Volume per atom, minimum optical phonon frequency and transverse speed of sound of crystals of space group Pmn2_1

The volume per atom, minimum optical phonon frequency and transverse speed of sound in this table were calculated for 11 crystals of space group Pmn2_1 with PET-OMat-S. The calculations were run in UPET.

```
crystal    volume per atom (Å³)  min. optical phonon at Γ (cm⁻¹)  transverse speed of sound (km/s)
TiNbO4                     11.5                               81                             4.385
Fe3NiP2                    11.0                              125                             3.400
IrGeP                      16.3                              109                             3.155
HfVO4                      13.0                               43                             2.759
Ni4SiGe3                   13.3                               97                             2.682
TiVNiGe                    13.9                               66                             2.608
ZrIrSi2                    15.5                               67                             2.466
NiIrGe2                    15.0                               71                             2.405
MgAg2SiS4                  22.1                               36                             2.210
CaPbH4                     13.1                               26                             1.938
Ga4CdAu                    20.4                               17                             0.994
```

Among these crystals, TiNbO4 has the highest transverse speed of sound, at 4.385 km/s, and Ga4CdAu the lowest, at 0.994 km/s. Crystals with a higher transverse speed of sound mostly also have a higher minimum optical phonon frequency. Not every pair follows the pattern. For HfVO4 and NiIrGe2, the transverse speeds of sound are 2.759 km/s and 2.405 km/s, so HfVO4 has the higher transverse speed of sound, yet the minimum optical phonon frequencies are 43 cm⁻¹ and 71 cm⁻¹, and the minimum optical phonon frequency of HfVO4 is the lower one.